We ran PBEsol calculations in VASP for 11 crystals of space group C2/m. The table gives the resulting formation energy and maximum atomic spin moment for each of them.

| crystal | formation energy (eV/atom) | max. spin moment of an atom (μB) |
|---|---|---|
| V3IrO8 | −2.07 | 0.691 |
| Li3Co2CuO6 | −1.44 | 0.709 |
| Mn2NiS4 | −0.62 | 1.068 |
| FeRu5Sn6 | −0.04 | 2.550 |
| Ta2CoO6 | −2.32 | 2.598 |
| Co5Ru | 0.12 | 1.635 |
| Mn2Fe5Co | 0.06 | 2.241 |
| Co4Ru | 0.12 | 1.389 |
| Ca2LaRuO6 | −2.45 | 1.967 |
| FeCo3 | 0.03 | 2.440 |
| BaMoP2O8 | −2.46 | 1.665 |

We see no clear connection between the formation energy and the maximum atomic spin moment across these crystals. For the 5 entries that contain oxygen, the mean formation energy comes to −2.15 eV/atom, while the remaining crystals average −0.06 eV/atom.